Below are the mean nearest-neighbour distance and density of states near the Fermi level of 10 crystals that contain phosphorus. All values come from WC calculations run in SIESTA.

| crystal | mean nearest-neighbour distance (Å) | DOS within 0.2 eV of the Fermi level (states/eV per atom) |
|---|---|---|
| SnP3 (R-3m) | 2.362 | 0.2 |
| Ca2LaSiP (P4mm) | 2.782 | 0.2 |
| BP (NiAs type) | 2.175 | 0.3 |
| LaRu2P2 (I4/mmm) | 2.513 | 0.5 |
| NiSi2P3 (Imm2) | 2.208 | 0.2 |
| ScP (rock salt) | 2.629 | 0.1 |
| MoP (rock salt) | 2.463 | 1.2 |
| K2Ta2P3Cl3 (Amm2) | 2.619 | 0.4 |
| GaSb2AsP2 (P3m1) | 2.534 | 0.2 |
| MoP (NiAs type) | 2.452 | 0.4 |

Of the crystals in the table, Ca2LaSiP has the largest mean nearest-neighbour distance, at 2.782 Å, and BP has the smallest mean nearest-neighbour distance, at 2.175 Å. No consistent trend links the density of states near the Fermi level to the mean nearest-neighbour distance across these crystals.